Computed band gap and maximum atomic spin moment in crystals that contain fluorine

We calculated the band gap and maximum atomic spin moment of 7 crystals that contain fluorine with WC in FLEUR and give the results in the table. All structures used here come from an earlier relaxation with PBE. Unlike the other columns, the mean atomic mass comes from the formula, not from the calculations.

```
crystal           mean atomic mass (u)  band gap (eV)  max. spin moment of an atom (μB)
V3C2F (P-4m2)                    32.64          0.000                              0.54
MnF2 (rutile)                    30.98          2.129                              4.27
NiF2 (rutile)                    32.23          1.178                              1.63
NiCuF4 (Cmmm)                    33.04          0.000                              1.74
NiAgF4 (Cmmm)                    40.43          0.000                              1.06
CoF2 (rutile)                    32.31          0.415                              2.60
Rb2KCrF6 (Fm-3m)                 37.60          2.383                              2.55
```

Crystals with a larger maximum atomic spin moment mostly have a larger band gap as well, though not in every case. One case against the tendency: MnF2 has a maximum atomic spin moment of 4.27 μB and Rb2KCrF6 one of 2.55 μB, but the band gap of MnF2 (2.129 eV) is smaller than that of Rb2KCrF6 (2.383 eV). The maximum atomic spin moment is largest for MnF2 (4.27 μB) and smallest for V3C2F (0.54 μB). Compare CoF2 and Rb2KCrF6. Their maximum atomic spin moments nearly match (2.60 μB against 2.55 μB), while their band gaps are clearly apart (0.415 eV against 2.383 eV).